# Defect formation energy and maximum gap near the Fermi level of point defects in crystals that contain sulfur: calculated values

The table lists the defect formation energy and maximum gap near the Fermi level of 9 point defects in crystals that contain sulfur. I calculated all values with PBE in CP2K 2026.2.

```
crystal    crystal structure                                                                 defect  defect formation energy (eV)  max. gap near the Fermi level (eV)
PtS                 P4_2/mmc  S vacancy, −0.75% biaxial strain in the (001) plane, cell of 31 atoms                           3.3                               0.299
GaInCu2S4                I-4                             Cu vacancy (site 1 of 2), cell of 31 atoms                           0.7                               0.509
Cd6Se5S                 P3m1                       S-on-Se antisite (site 4 of 5), cell of 36 atoms                           0.0                               0.536
BaPt2S3             P4_12_12                                      Li interstitial, cell of 25 atoms                           0.0                               0.955
La2Se2S                P-6m2                                     S-on-Se antisite, cell of 35 atoms                          -0.2                               1.068
HfSeS                      –                                    Se vacancy, sheet, cell of 35 atoms                           3.2                               1.178
Ge2SeS                     –             Ge vacancy (next to 2 S and 1 Se), sheet, cell of 31 atoms                           1.2                               1.185
WMoS4                      –                              W-on-Mo antisite, sheet, cell of 36 atoms                           0.1                               1.657
Mg2Zn3S5                 R3m                      Zn-on-Mg antisite (site 1 of 2), cell of 30 atoms                           1.1                               2.202
```

The largest maximum gap near the Fermi level in the table belongs to the Zn-on-Mg antisite in Mg2Zn3S5 (2.202 eV), the smallest to the S vacancy in PtS (0.299 eV). There is no clear trend linking the defect formation energy to the maximum gap near the Fermi level in these results. Defect energies are for atoms exchanged with the pure elements, and the defects are neutral.